## Mean nearest-neighbour distance, density, basal-plane thermal expansion coefficient at 300 K and lattice thermal conductivity at 300 K of crystals that contain tellurium

9 crystals that contain tellurium, mean nearest-neighbour distance, density, basal-plane thermal expansion coefficient at 300 K and lattice thermal conductivity at 300 K. All values calculated with PET-OMAD-S in UPET.

| crystal | mean nearest-neighbour distance (Å) | density (g/cm³) | basal-plane thermal expansion coefficient at 300 K (×10⁻⁶/K) | lattice thermal conductivity at 300 K (W/(m K)) |
|---|---|---|---|---|
| KLiTe (P4/nmm) | 3.06 | 3.312 | 21.64 | 1.88 |
| MgTe (wurtzite) | 2.79 | 3.783 | 0.93 | 8.48 |
| MgZn2Te3 (P3m1) | 2.66 | 5.016 | 10.84 | 10.28 |
| BeTe (wurtzite) | 2.43 | 5.127 | 6.69 | 71.24 |
| Zn2TeS (R3m) | 2.40 | 5.133 | 1.62 | 9.78 |
| ZnTe (wurtzite) | 2.63 | 5.718 | 9.59 | 17.14 |
| GeTe (R3m) | 2.84 | 6.368 | 18.96 | 5.97 |
| HgCdTe2 (P3m1) | 2.82 | 6.850 | 3.27 | 1.29 |
| YTlTe2 (R-3m) | 3.14 | 6.923 | 25.56 | 1.14 |

YTlTe2 has the largest basal-plane thermal expansion coefficient at 300 K in the table (25.56 ×10⁻⁶/K), MgTe the smallest (0.93 ×10⁻⁶/K). In most cases, the larger the mean nearest-neighbour distance, the larger the basal-plane thermal expansion coefficient at 300 K. Against the tendency: mean nearest-neighbour distance 2.79 Å for MgTe and 2.43 Å for BeTe, basal-plane thermal expansion coefficient at 300 K 0.93 ×10⁻⁶/K and 6.69 ×10⁻⁶/K. The basal-plane thermal expansion coefficient at 300 K of MgTe is thus smaller despite its larger mean nearest-neighbour distance. The mean nearest-neighbour distance of GeTe (2.84 Å) is close to that of HgCdTe2 (2.82 Å). Their basal-plane thermal expansion coefficients at 300 K differ clearly: 18.96 ×10⁻⁶/K against 3.27 ×10⁻⁶/K.